Here we look at 8 point defects in crystals that contain silicon. For each one, the table gives the distance to the site's neighbours, density of states near the Fermi level and change in volume per atom as calculated with PBEsol using GPAW.

| crystal | crystal structure | defect | mean distance to neighbours (Å) | DOS within 0.4 eV of the Fermi level (states/eV per atom) | change in volume (%) |
|---|---|---|---|---|---|
| NbSiC2 | P6_3mc | Ta-doped, cell of 32 atoms | 2.067 | 0.4 | 0.072 |
| WSiGe | C2/m | Ga-doped, cell of 36 atoms | 2.690 | 0.2 | 0.464 |
| Si14GeC | P3m1 | Sn-doped, cell of 64 atoms | 2.490 | 0.1 | 0.751 |
| Ti2Si3Ge | P2/c | 25% Nb | 2.854 | 0.3 | 0.861 |
| Si3GeSnC3 | Cm | 8.33% P | 2.256 | 0.1 | 1.459 |
| TiNiSi | Pnma | 25% Ga | 2.513 | 0.6 | 1.784 |
| Ti3PtSi4 | Pm | 25% Al | 2.649 | 0.6 | 2.320 |
| YSi2 | P6/mmm | In-doped, cell of 24 atoms | 2.524 | 0.5 | 2.440 |

Within this table, knowing the distance to the site's neighbours of a crystal does not help to predict its change in volume per atom in any clear way. Of the crystals listed, 3 contain carbon. Their mean distance to the site's neighbours is 2.271 Å, while the others have a mean of 2.646 Å.